How point defects in crystals that contain zirconium compare in maximum shift of a host atom, defect formation energy and outward shift of the neighbours

For 10 point defects in crystals that contain zirconium, we calculated the maximum shift of a host atom, defect formation energy and outward shift of the neighbours. The calculations used PET-OMAD-S and were carried out in UPET.

```
crystal     crystal structure                                                defect  max. shift of a host atom (Å)  defect formation energy (eV)  mean outward shift of neighbours (Å)
ZrGeSb                 P4/nmm                          Zr vacancy, cell of 23 atoms                          0.134                         3.978                                −0.037
ZrHfMoN3                 P3m1            Hf vacancy (site 1 of 2), cell of 47 atoms                          0.073                         2.938                                 0.062
ZrMo2             cubic Laves                          Mo vacancy, cell of 23 atoms                          0.082                         2.865                                −0.082
ZrAl2Ga                I4/mmm                          Al vacancy, cell of 35 atoms                          0.171                         2.216                                −0.046
ZrCuSi2                P4/nmm                   Zr-on-Cu antisite, cell of 32 atoms                          0.225                         1.392                                 0.133
ZrHfC2                   Pmmn   C vacancy (next to 2 Hf and 4 Zr), cell of 31 atoms                          0.097                         1.343                                 0.089
ZrSi2                    Cmcm  Si vacancy (next to 2 Si and 6 Zr), cell of 29 atoms                          0.216                         1.283                                −0.038
ZrTiSi2Ge2               F222                   Zr-on-Ge antisite, cell of 36 atoms                          0.252                         0.647                                 0.053
BaSrZrNbO6              F-43m                   Sr-on-Ba antisite, cell of 40 atoms                          0.028                         0.102                                −0.028
ZrHfTiN3                 P3m1                   Zr-on-Hf antisite, cell of 24 atoms                          0.033                         0.022                                 0.032
```

At the top of the maximum shift of a host atom scale sits the Zr-on-Ge antisite in ZrTiSi2Ge2, with 0.252 Å. At the bottom sits the Sr-on-Ba antisite in BaSrZrNbO6, with 0.028 Å. In this table, the maximum shift of a host atom and the defect formation energy show no clear relation. On average, the maximum shift of a host atom is 0.231 Å for the 3 crystals that contain silicon. For the rest, it is 0.088 Å. The defects are all neutral. Their energies are given for atoms exchanged with the pure elements.